Included here are 11 lead vacancies in crystals that contain oxygen, each with its maximum shift of a host atom, defect formation energy and outward shift of the neighbours. The calculations were carried out in SevenNet 0.13.0 at the SevenNet-l3i5 level.

\begin{tabular}{lrrrrr}
\hline
crystal & crystal structure & defect & max. shift of a host atom (Å) & defect formation energy (eV) & mean outward shift of neighbours (Å) \\
\hline
PbO2 & Pbcn & Pb vacancy, cell of 23 atoms & 0.180 & 8.908 & 0.04 \\
BaPbO3 & Imma & Pb vacancy, cell of 29 atoms & 0.281 & 6.598 & 0.16 \\
Ag5Pb2O6 & P-31m & Pb vacancy, cell of 25 atoms & 0.307 & 4.655 & 0.30 \\
PbCO4 & I4\_1md & Pb vacancy, cell of 23 atoms & 0.813 & 4.408 & 0.38 \\
PbTiO3 & P4mm & Pb vacancy, +0.5\% biaxial strain in the (001) plane, cell of 29 atoms & 0.311 & 3.811 & 0.14 \\
Ti2SnPb3O9 & Cmm2 & Pb vacancy (site 1 of 2), cell of 29 atoms & 0.531 & 3.765 & 0.24 \\
NbAlPb2O6 & P4/mmm & Pb vacancy, cell of 29 atoms & 0.560 & 3.615 & 0.04 \\
TiSnPb2O6 & R3m & Pb vacancy (site 2 of 2), cell of 29 atoms & 0.240 & 3.517 & 0.17 \\
Ru4Pb4O13 & F-43m & Pb vacancy, cell of 41 atoms & 0.264 & 2.112 & 0.16 \\
PbO & – & Pb vacancy, sheet, cell of 35 atoms & 0.390 & 1.032 & 0.38 \\
TiTaPb2O6 & P4/mmm & Pb vacancy, cell of 29 atoms & 0.283 & -1.793 & 0.02 \\
\hline
\end{tabular}

Of the crystals listed, the Pb vacancy in TiTaPb2O6 has the lowest defect formation energy (-1.793 eV) and the Pb vacancy in PbO2 the highest (8.908 eV). There is no discernible trend connecting defect formation energy with maximum shift of a host atom in this set.